# Worked example: maximum atomic spin moment and lattice parameter c for crystals of space group P-62m

The maximum atomic spin moment and lattice parameter c of 7 crystals of space group P-62m are given below. These values come from calculations with r2SCAN in VASP.

| crystal | max. spin moment of an atom (μB) | c (Å) |
|---|---|---|
| La3TiO6 | 0.579 | 4.38 |
| MnFeSb | 3.704 | 3.42 |
| CoRhAs | 1.628 | 3.58 |
| TiCoGe | 0.654 | 3.69 |
| MnFeP | 3.230 | 3.21 |
| Sc3TiO6 | 0.533 | 4.07 |
| Y3CrO6 | 2.772 | 4.22 |

Compare any two crystals in the table. In most cases, the one with the larger lattice parameter c has the smaller maximum atomic spin moment. Y3CrO6 and TiCoGe run against this tendency. Although Y3CrO6 has the larger lattice parameter c (4.22 Å, compared with 3.69 Å for TiCoGe), its maximum atomic spin moment of 2.772 μB is larger than the 0.654 μB of TiCoGe. Consider only the 3 crystals that contain titanium. Their mean maximum atomic spin moment comes to 0.589 μB. The remaining crystals give a mean of 2.833 μB.